Computed mean nearest-neighbour distance, net spin moment per atom and surface energy in films that contain nickel

The values in this table were calculated, not taken from elsewhere: mean nearest-neighbour distance, net spin moment per atom and surface energy for 13 films that contain nickel, from PBE runs in VASP 6.6.1.

```json
[
  {"crystal": "FeCoNi(100)", "crystal structure": "Imm2", "film": "4.9 Å", "mean nearest-neighbour distance (Å)": 2.40, "net moment per atom (μB)": 1.79, "surface energy (J/m²)": 2.295},
  {"crystal": "Fe3Co2Ni(100)", "crystal structure": "Cmmm", "film": "7.8 Å", "mean nearest-neighbour distance (Å)": 2.42, "net moment per atom (μB)": 2.11, "surface energy (J/m²)": 2.192},
  {"crystal": "Fe2CoNi(110)", "crystal structure": "Pmmm", "film": "8.2 Å", "mean nearest-neighbour distance (Å)": 2.46, "net moment per atom (μB)": 1.93, "surface energy (J/m²)": 2.119},
  {"crystal": "MnFeNi2(100)", "crystal structure": "I-4m2", "film": "5.3 Å", "mean nearest-neighbour distance (Å)": 2.46, "net moment per atom (μB)": 1.98, "surface energy (J/m²)": 2.086},
  {"crystal": "FeNiPt(100)", "crystal structure": "Imm2", "film": "4.0 Å", "mean nearest-neighbour distance (Å)": 2.47, "net moment per atom (μB)": 1.44, "surface energy (J/m²)": 2.067},
  {"crystal": "CoNiCu(110)", "crystal structure": "I4mm", "film": "8.8 Å", "mean nearest-neighbour distance (Å)": 2.44, "net moment per atom (μB)": 0.79, "surface energy (J/m²)": 2.029},
  {"crystal": "Ni2Pt(100)", "crystal structure": "Immm", "film": "6.7 Å", "mean nearest-neighbour distance (Å)": 2.49, "net moment per atom (μB)": 0.62, "surface energy (J/m²)": 2.026},
  {"crystal": "Ni3Pt(001)", "crystal structure": "C2/c", "film": "3.7 Å", "mean nearest-neighbour distance (Å)": 2.44, "net moment per atom (μB)": 0.66, "surface energy (J/m²)": 2.017},
  {"crystal": "CoNiPd(100)", "crystal structure": "I4mm", "film": "5.3 Å", "mean nearest-neighbour distance (Å)": 2.42, "net moment per atom (μB)": 0.97, "surface energy (J/m²)": 1.869},
  {"crystal": "Al2CoNi(100)", "crystal structure": "I4/mmm", "film": "10.1 Å", "mean nearest-neighbour distance (Å)": 2.44, "net moment per atom (μB)": 0.00, "surface energy (J/m²)": 1.733},
  {"crystal": "TiNiO3(0001)", "crystal structure": "R-3", "film": "18.4 Å", "mean nearest-neighbour distance (Å)": 1.90, "net moment per atom (μB)": 0.40, "surface energy (J/m²)": 1.387},
  {"crystal": "CoNiPt(001)", "crystal structure": "P2/m", "film": "19.2 Å", "mean nearest-neighbour distance (Å)": 2.54, "net moment per atom (μB)": 0.97, "surface energy (J/m²)": 1.366},
  {"crystal": "NiAu(110)", "crystal structure": "P4/mmm", "film": "10.4 Å", "mean nearest-neighbour distance (Å)": 2.63, "net moment per atom (μB)": 0.19, "surface energy (J/m²)": 1.310}
]
```

Crystals with a higher surface energy mostly had a larger net spin moment per atom as well. One exception was Ni2Pt(100): its surface energy was higher than that of CoNiPt(001) (2.026 J/m² against 1.366 J/m²), yet its net spin moment per atom was smaller (0.62 μB against 0.97 μB). FeCoNi(100) and MnFeNi2(100) broke the trend as well: FeCoNi(100) had the higher surface energy (2.295 J/m² against 2.086 J/m²), yet its net spin moment per atom was smaller than that of MnFeNi2(100) (1.79 μB against 1.98 μB). Averaged over the 5 crystals that contain iron, the surface energy was 2.152 J/m². For the others the mean was 1.717 J/m².